Calculated substitution energy and density of states near the Fermi level for zinc-doped crystals

Here you find 9 zinc-doped crystals, each with its substitution energy and density of states near the Fermi level. These numbers come from PBE calculations run in the unnamed plane-wave code.

```
crystal     crystal structure                      defect  substitution energy (eV)  DOS within 0.4 eV of the Fermi level (states/eV per atom)
LaCu2Si2               I4/mmm  Zn-doped, cell of 25 atoms                       0.2                                                       0.25
AlBSb2                    R3m  Zn-doped, cell of 28 atoms                      -1.8                                                       0.13
GaAs                NiAs type  Zn-doped, cell of 36 atoms                       0.2                                                       0.47
CoWP                     Pnma  Zn-doped, cell of 24 atoms                       2.7                                                       0.68
Li5Al4                   C2/m  Zn-doped, cell of 72 atoms                      -0.1                                                       0.17
Nb3Al8                   C2/m  Zn-doped, cell of 33 atoms                       0.4                                                       0.41
V3Co2NiSi3               P3m1  Zn-doped, cell of 36 atoms                       2.2                                                       0.56
Fe4Ni3Pt                 Cmmm  Zn-doped, cell of 32 atoms                       0.5                                                       0.76
MgAlAu2              P6_3/mmc  Zn-doped, cell of 32 atoms                       0.3                                                       0.23
```

The highest substitution energy in the table belongs to Zn-doped CoWP, with 2.7 eV, and the lowest to Zn-doped AlBSb2, with -1.8 eV. Crystals with a higher density of states near the Fermi level mostly have a higher substitution energy as well. Zn-doped GaAs and Zn-doped MgAlAu2 go against this tendency. With a density of states near the Fermi level of 0.47 states/eV per atom, Zn-doped GaAs is above Zn-doped MgAlAu2 (0.23 states/eV per atom), while the substitution energy of Zn-doped GaAs, 0.2 eV, is lower than that of Zn-doped MgAlAu2, 0.3 eV.

All defects here are neutral. Their energies refer to atoms exchanged with the pure elements.